**Calculated change in volume per atom and distance to the site's neighbours of sulfur-doped crystals**

The table lists the change in volume per atom and distance to the site's neighbours of 12 sulfur-doped crystals, calculated with PET-OMat-S in UPET 0.3.1.

| crystal | crystal structure | defect | change in volume (%) | mean distance to neighbours (Å) |
|---|---|---|---|---|
| Si5GeN8 | I-4 | S-doped, cell of 28 atoms | 4.1 | 2.134 |
| Li2BrCl | Imma | S-doped, cell of 32 atoms | 1.1 | 2.471 |
| SiGe | R-3m | S-doped, cell of 32 atoms | 0.2 | 2.531 |
| Sn3N4 | P6_3/m | S-doped, cell of 28 atoms | 3.6 | 2.495 |
| GaAlN2 | P3m1 | S-doped, −2% biaxial strain in the (0001) plane, cell of 36 atoms | 1.8 | 2.219 |
| B3PN2 | Cm | S-doped, cell of 36 atoms | 4.1 | 1.913 |
| LaSe | rock salt | S-doped, cell of 32 atoms | -0.7 | 2.963 |
| GaInSbAs | R3m | S-doped, cell of 28 atoms | -2.1 | 2.622 |
| BaClF | P4/nmm | S-doped, cell of 24 atoms | 0.7 | 3.359 |
| CrAgSe2 | R3m | S-doped, cell of 28 atoms | -1.2 | 2.548 |
| NbAlO4 | C2/m | S-doped, cell of 48 atoms | 2.5 | 2.219 |
| AlN | rock salt | S-doped, cell of 54 atoms | 2.3 | 2.225 |

Where the change in volume per atom is larger, the distance to the site's neighbours is mostly smaller. Counter to this tendency, the distance to the site's neighbours of S-doped Sn3N4 (2.495 Å) is larger than that of S-doped GaAlN2 (2.219 Å), even though the change in volume per atom of S-doped Sn3N4 is larger (3.6 % vs 1.8 %). S-doped B3PN2 marks the lower end of the distance to the site's neighbours values with 1.913 Å, and S-doped BaClF the upper end with 3.359 Å.